**Calculated work function and density of states near the Fermi level of films with (001) faces that contain silicon**

This section turns to 11 films with (001) faces that contain silicon, whose work function and density of states near the Fermi level were computed with LDA as implemented in VASP and are listed in the table that follows. The calculations start from crystal structures that had already been relaxed with PBEsol.

\begin{tabular}{lrrrr}
\hline
crystal & crystal structure & film & work function (eV) & DOS within 0.2 eV of the Fermi level (states/eV per atom) \\
\hline
LaMnSi2(001) & Cmcm & 10.0 Å & 3.91 & 0.665 \\
TiSi2(001) & – & 11 Å, Ti at the surface & 3.94 & 0.566 \\
ZrSi(001) & Pnma & 10.6 Å & 4.11 & 0.698 \\
Ti3Ta2Si10(001) & – & 11 Å, Ta at the surface & 4.41 & 0.727 \\
Ta3Si4Ge2(001) & C222 & 19.9 Å & 4.47 & 0.533 \\
Ni2SiGe(001) & P2\_1/m & 17.0 Å & 4.69 & 0.348 \\
CoNiSiGe(001) & P2\_1/m & 17.5 Å & 4.77 & 0.461 \\
NiPdSi2(001) & P2\_1/m & 11.7 Å & 4.77 & 0.413 \\
NiPdSiGe(001) & P2\_1/m & 12.0 Å & 4.81 & 0.392 \\
NiSi(001) & – & 9 Å, Ni at the surface & 4.96 & 0.313 \\
Ni3PtSi4(001) & – & 9 Å, Pt at the surface & 5.11 & 0.324 \\
\hline
\end{tabular}

Broadly speaking, the density of states near the Fermi level falls as the work function rises in this set, so that crystals with a larger work function mostly show a lower density of states near the Fermi level. Ti3Ta2Si10(001) runs against this tendency: its work function of 4.41 eV is larger than that of LaMnSi2(001) (3.91 eV), yet its density of states near the Fermi level, 0.727 states/eV per atom, is higher than the 0.665 states/eV per atom found for LaMnSi2(001). Taken as a group, the 6 crystals that contain nickel show a mean density of states near the Fermi level of 0.375 states/eV per atom, compared with 0.638 states/eV per atom for the others. Of all the crystals listed, Ti3Ta2Si10(001) shows the highest density of states near the Fermi level (0.727 states/eV per atom), while the lowest density of states near the Fermi level belongs to NiSi(001) (0.313 states/eV per atom).